**Summary of gap between filled and empty levels and outward shift of the neighbours for point defects in crystals that contain magnesium**

For 13 point defects in crystals that contain magnesium we calculated the gap between filled and empty levels and outward shift of the neighbours with PBE, running the unnamed code, and the results are summarised below.

| crystal | crystal structure | defect | gap between filled and empty levels (eV) | mean outward shift of neighbours (Å) |
|---|---|---|---|---|
| MgZn2O3 | Cm | O vacancy (site 4 of 6), cell of 35 atoms | 1.9 | -0.182 |
| Mg6BiSbAs2 | C2 | Sb-on-As antisite (site 1 of 2), cell of 30 atoms | 0.6 | 0.103 |
| MgF2 | rutile | Mg vacancy, cell of 23 atoms | 0.0 | 0.172 |
| Mg2ZnCdO4 | Cm | Mg-on-Cd antisite, cell of 32 atoms | 1.3 | -0.176 |
| ScAlMgO4 | R3m | Al-on-Sc antisite, cell of 28 atoms | 3.6 | -0.127 |
| Mg2ZrTiS6 | R3 | Mg vacancy (site 2 of 2), cell of 39 atoms | 0.0 | 0.066 |
| MgGa2O4 | Imma | Ga-on-Mg antisite, cell of 28 atoms | 0.0 | -0.052 |
| MgZn7O8 | Pm | O vacancy (site 4 of 8), cell of 31 atoms | 1.1 | -0.153 |
| MgCuO3 | R-3 | Mg vacancy, cell of 39 atoms | 0.0 | 0.058 |
| Mg4Te3S | P3m1 | Mg vacancy (site 3 of 4), cell of 31 atoms | 0.0 | -0.136 |
| Mg2SiGeO6 | R3 | Mg-on-Si antisite, cell of 40 atoms | 0.0 | 0.209 |
| MgZnSeS | P3m1 | Se vacancy (next to 1 Mg and 3 Zn), cell of 47 atoms | 1.3 | -0.172 |
| Mg4TeSe3 | R3m | Se vacancy (site 1 of 3), −3% biaxial strain in the (0001) plane, cell of 31 atoms | 1.2 | -0.239 |

The largest outward shift of the neighbours belongs to the Mg-on-Si antisite in Mg2SiGeO6 (0.209 Å), the smallest outward shift of the neighbours to the Se vacancy in Mg4TeSe3 (-0.239 Å). The gap between filled and empty levels generally runs against the outward shift of the neighbours: where one is larger, the other is usually smaller. Not every pair fits. The Al-on-Sc antisite in ScAlMgO4 has an outward shift of the neighbours of -0.127 Å and the Se vacancy in Mg4TeSe3 one of -0.239 Å, yet the gap between filled and empty levels of the Al-on-Sc antisite in ScAlMgO4 (3.6 eV) is larger than that of the Se vacancy in Mg4TeSe3 (1.2 eV). Splitting the table, the 4 crystals that contain zinc give a mean outward shift of the neighbours of -0.171 Å, the remainder 0.006 Å.